The table lists the mean nearest-neighbour distance and electronic permittivity of 6 crystals of three elements, calculated with LDA in VASP.

```
crystal  structure  mean nearest-neighbour distance (Å)  electronic relative permittivity
InAlN2        R-3m                               2.1245                             7.079
YAlN2         P3m1                               1.9643                             6.229
LiTaO3      P4/mbm                               2.0368                             5.505
ZrSnO4        Cmmm                               2.0636                             4.666
MgSiO3         R-3                               1.8044                             3.125
Li2SiO3     Cmc2_1                               1.7085                             2.742
```

The mean nearest-neighbour distance ranges from 1.7085 Å for Li2SiO3 to 2.1245 Å for InAlN2. As a tendency, the electronic permittivity increases with the mean nearest-neighbour distance, so crystals with a larger mean nearest-neighbour distance mostly show a higher electronic permittivity. An exception is ZrSnO4, whose mean nearest-neighbour distance of 2.0636 Å is larger than that of YAlN2 (1.9643 Å), while its electronic permittivity, 4.666, is lower than that of YAlN2, 6.229.